**Crystals that contain hafnium: formation energy and volume per atom**

The table lists the formation energy and volume per atom of 15 crystals that contain hafnium, calculated with PBE in VASP.

```json
[
  {"crystal": "HfTeH2O6", "structure": "R-3", "formation energy (eV/atom)": -1.495, "volume per atom (Å³)": 9.31},
  {"crystal": "Hf3NbO8", "structure": "P4/mmm", "formation energy (eV/atom)": -3.179, "volume per atom (Å³)": 10.76},
  {"crystal": "HfNb5N6", "structure": "C2/m", "formation energy (eV/atom)": -1.163, "volume per atom (Å³)": 10.97},
  {"crystal": "HfTaWC3", "structure": "C2/c", "formation energy (eV/atom)": -0.517, "volume per atom (Å³)": 11.31},
  {"crystal": "Zr3HfN4", "structure": "Pm-3m", "formation energy (eV/atom)": -1.756, "volume per atom (Å³)": 12.02},
  {"crystal": "HfNi6Si6", "structure": "P6/mmm", "formation energy (eV/atom)": -0.544, "volume per atom (Å³)": 12.31},
  {"crystal": "HfMn6Si6", "structure": "P6/mmm", "formation energy (eV/atom)": -0.475, "volume per atom (Å³)": 12.86},
  {"crystal": "ZrHfW2O8", "structure": "C222", "formation energy (eV/atom)": -2.481, "volume per atom (Å³)": 12.99},
  {"crystal": "Sr2HfSnO6", "structure": "P4/m", "formation energy (eV/atom)": -2.811, "volume per atom (Å³)": 13.86},
  {"crystal": "Hf3N2", "structure": "R3m", "formation energy (eV/atom)": -1.384, "volume per atom (Å³)": 13.99},
  {"crystal": "HfTaCr4", "structure": "P6_3/mmc", "formation energy (eV/atom)": -0.111, "volume per atom (Å³)": 14.33},
  {"crystal": "HfNbVSi6", "structure": "P2", "formation energy (eV/atom)": -0.483, "volume per atom (Å³)": 14.61},
  {"crystal": "HfSi3O8", "structure": "C2", "formation energy (eV/atom)": -2.925, "volume per atom (Å³)": 18.33},
  {"crystal": "HfMoO5", "structure": "I4mm", "formation energy (eV/atom)": -2.509, "volume per atom (Å³)": 19.39},
  {"crystal": "BaSrHf2S6", "structure": "P-6m2", "formation energy (eV/atom)": -1.729, "volume per atom (Å³)": 25.08}
]
```

No crystal in the table exceeds the volume per atom of BaSrHf2S6, 25.08 Å³, and none falls below that of HfTeH2O6, 9.31 Å³. Compared crystal by crystal, volume per atom and formation energy follow no recognizable pattern. With volumes per atom of 13.86 Å³ and 13.99 Å³, Sr2HfSnO6 and Hf3N2 are close in volume per atom. Their formation energies, -2.811 eV/atom and -1.384 eV/atom, differ clearly.

PBE usually gives volumes slightly larger than measured, and so densities slightly too low.